### Record of Sommerfeld coefficient, maximum lasting d-shell moment, maximum instantaneous d-shell moment and quasiparticle mass enhancement for crystals of space group P-3m1 that contain carbon

For 10 crystals of space group P-3m1 that contain carbon, the Sommerfeld coefficient, maximum lasting d-shell moment, maximum instantaneous d-shell moment and quasiparticle mass enhancement were calculated with PBEsol+DMFT using w2dynamics. The results are tabulated below. Before these runs, the structures had been relaxed using r2SCAN. DMFT describes the paramagnet at 600 K.

```
crystal,Sommerfeld coefficient γ (mJ/(K²·mol of atoms)),max. lasting moment of a d shell (μB),max. instantaneous moment of a d shell (μB),mass enhancement
ZrNbC2,0.58,0.08,1.7,1.040
Ti2VC3,1.01,0.13,1.7,1.127
ZrTiC2,0.39,0.06,1.5,1.023
Ta2NbC3,0.64,0.06,1.7,1.022
TiAlWC,0.82,0.04,1.6,1.044
HfMo2C3,1.40,0.11,1.7,1.105
Zr2Nb4C3,2.07,0.10,1.7,1.053
Ta2VC3,1.14,0.21,1.8,1.142
HfNb2C3,0.69,0.07,1.7,1.039
Nb2VC3,1.21,0.18,1.8,1.143
```

A larger quasiparticle mass enhancement tended to go with a larger maximum lasting d-shell moment in this table. One case ran the other way: TiAlWC, with the larger quasiparticle mass enhancement (1.044 against 1.039 for HfNb2C3), had a maximum lasting d-shell moment of 0.04 μB, smaller than the 0.07 μB of HfNb2C3. Mean quasiparticle mass enhancement: 1.137 for the 3 crystals that contain vanadium, 1.047 for the others. The quasiparticle mass enhancement ranged from 1.022 for Ta2NbC3 up to 1.143 for Nb2VC3.